### Computed density, band gap, volume per atom and bulk modulus for a set of crystals that contain oxygen

Listed below are 7 crystals that contain oxygen together with their density, band gap, volume per atom and bulk modulus, as calculated with PBE+U+D3(BJ) in the unnamed plane-wave code.

```
crystal            density (g/cm³)  band gap (eV)  volume per atom (Å³)  bulk modulus (GPa)
AlInCu2O4 (P-3m1)            5.753            1.5                12.010               138.3
ScInCu2O4 (P-3m1)            5.430            1.6                13.412               128.5
Mg5ZnO6 (P4/mmm)             4.153            3.2                 9.425               162.0
GaInCu2O4 (P-3m1)            6.183            1.1                12.610               131.3
WMoO4 (P-6m2)                8.260            0.0                11.518               104.5
Cu3AgO2 (R-3m)               6.445            0.2                14.192                82.4
AgAu3O2 (R-3m)              11.413            0.8                17.721                71.9
```

- The bulk modulus and the volume per atom broadly run against each other: where the bulk modulus is higher, the volume per atom is usually smaller.
- Compare GaInCu2O4 with WMoO4. Although GaInCu2O4 has the higher bulk modulus (131.3 GPa versus 104.5 GPa), its volume per atom of 12.610 Å³ is larger than that of WMoO4, which is 11.518 Å³.
- The volume per atom spans a range from 9.425 Å³ for Mg5ZnO6 to 17.721 Å³ for AgAu3O2.